# Effective electron mass, Debye temperature and Young's modulus of crystals that contain gallium, a worked exercise

For this exercise we take 10 crystals that contain gallium and tabulate their effective electron mass, Debye temperature and Young's modulus. Every value was calculated with PBE, using VASP 6.6.1.

```json
[
  {"crystal": "Ga5As4P (R3m)", "electron mass (mₑ)": 0.03, "elastic Debye temperature (K)": 341.5, "Young's modulus (GPa)": 104.23},
  {"crystal": "Ga2TlP3 (I-4m2)", "electron mass (mₑ)": 0.03, "elastic Debye temperature (K)": 319.0, "Young's modulus (GPa)": 98.56},
  {"crystal": "GaCuO2 (P6_3/mmc)", "electron mass (mₑ)": 0.45, "elastic Debye temperature (K)": 460.0, "Young's modulus (GPa)": 153.64},
  {"crystal": "Ga2In3AsP4 (R3m)", "electron mass (mₑ)": 0.04, "elastic Debye temperature (K)": 314.9, "Young's modulus (GPa)": 88.73},
  {"crystal": "Ga2CdO4 (spinel)", "electron mass (mₑ)": 0.18, "elastic Debye temperature (K)": 429.7, "Young's modulus (GPa)": 145.26},
  {"crystal": "Li3Al2GaO6 (P31m)", "electron mass (mₑ)": 0.38, "elastic Debye temperature (K)": 583.2, "Young's modulus (GPa)": 119.06},
  {"crystal": "AlGaIn2O6 (R3)", "electron mass (mₑ)": 0.22, "elastic Debye temperature (K)": 526.6, "Young's modulus (GPa)": 204.33},
  {"crystal": "Al3GaS6 (R3)", "electron mass (mₑ)": 0.71, "elastic Debye temperature (K)": 482.0, "Young's modulus (GPa)": 118.38},
  {"crystal": "GaBO3 (R-3c)", "electron mass (mₑ)": 0.54, "elastic Debye temperature (K)": 724.1, "Young's modulus (GPa)": 249.75},
  {"crystal": "AlGa2As2P (Imm2)", "electron mass (mₑ)": 0.07, "elastic Debye temperature (K)": 372.8, "Young's modulus (GPa)": 107.17}
]
```

If we group together the 4 crystals that contain phosphorus, their effective electron masses average 0.04 mₑ. The other crystals average 0.41 mₑ. The effective electron mass and the Debye temperature broadly rise together: the crystals with a larger effective electron mass are, for the most part, those with a higher Debye temperature. Compare GaCuO2 with AlGaIn2O6. The effective electron mass of GaCuO2 is larger (0.45 mₑ against 0.22 mₑ), while its Debye temperature is lower (460.0 K against 526.6 K). Comparing Al3GaS6 with Li3Al2GaO6 gives another exception. Although Al3GaS6 has the larger effective electron mass, at 0.71 mₑ against 0.38 mₑ, its Debye temperature of 482.0 K is lower than the 583.2 K found for Li3Al2GaO6. It should be borne in mind that such calculations cannot tell us whether every one of these crystals can be made. Some exist only on paper.